Films that contain oxygen and their calculated band gap, ionisation energy and electron affinity

The following table holds 11 films that contain oxygen. For each of them the band gap, ionisation energy and electron affinity were calculated with vdW-DF-C09, and the program used was SIESTA 5.4.2. The atomic positions and cell shapes come from an earlier relaxation with PBE.

```
crystal          crystal structure                   film  band gap (eV)  ionisation energy (eV)  electron affinity (eV)
BaSrHf2O6(100)               I-42m                  8.8 Å            3.5                   5.613                    2.10
MgSiO3(001)                      –  7 Å, O at the surface            3.2                   6.745                    3.54
LaTaO4(010)                 Cmc2_1                  7.5 Å            3.2                   6.302                    3.12
NaLuO2(001)               I4_1/amd                  7.5 Å            3.1                   4.214                    1.16
SiGeO4(001)                   P2/c                  9.3 Å            3.0                   7.398                    4.43
Sr2ZrTiO6(100)                I4/m                 11.4 Å            2.9                   5.947                    3.01
HfO2(001)                   rutile                  4.9 Å            2.7                   4.629                    1.97
ZrTiO4(001)                   P2/c                 10.3 Å            2.3                   6.001                    3.73
TaNO(001)                   P2_1/c                 10.3 Å            1.8                   6.836                    5.05
Mg3Si3S2O7(001)                  –  7 Å, S at the surface            1.6                   5.971                    4.36
CdSn2O3(100)                  C2/m                  9.1 Å            1.5                   4.449                    2.93
```

The electron affinity ranges from 1.16 eV for NaLuO2(001) up to 5.05 eV for TaNO(001). There is a tendency for the electron affinity and the ionisation energy to rise together: crystals with a larger electron affinity usually have a higher ionisation energy. One exception: Mg3Si3S2O7(001) has a larger electron affinity than MgSiO3(001) (4.36 eV against 3.54 eV), while its ionisation energy is lower (5.971 eV against 6.745 eV). The 3 crystals that contain silicon have a mean electron affinity of 4.11 eV, the others one of 2.88 eV.